Crystals that contain oxygen: effective hole mass and minimum direct gap

For 9 crystals that contain oxygen, effective hole mass and minimum direct gap were computed with PBEsol, using FLEUR, and are collected below. Relaxation of the structures was done separately, with PBE, ahead of these runs. The column for mean atomic mass is fixed by each formula and was not calculated.

```
crystal  structure  hole mass (mₑ)  minimum direct gap (eV)  mean atomic mass (u)
TiO2        rutile            3.38                    1.808                  26.6
Mg2ZnO3      P-3m1            1.05                    2.927                  27.0
Si3SnO8       Immm            1.39                    3.199                  27.6
MgIn2O4     spinel            1.43                    1.745                  45.4
SnO2      I4_1/amd            4.64                    1.540                  50.2
LaHO          Fddd            1.12                    2.170                  52.0
HfGeO4     P-42_1m            1.93                    2.230                  52.5
YTlO3          R32            2.12                    1.214                  68.3
RbBiO2        R-3m            1.88                    1.559                  81.6
```

- SnO2 has the largest effective hole mass of the set, 4.64 mₑ, while the smallest effective hole mass is that of Mg2ZnO3, 1.05 mₑ.
- Set side by side, effective hole mass and minimum direct gap mostly run against each other, a larger effective hole mass going with a smaller minimum direct gap.
- An exception is TiO2 against RbBiO2. Its effective hole mass is larger (3.38 mₑ against 1.88 mₑ), yet its minimum direct gap is larger (1.808 eV against 1.559 eV).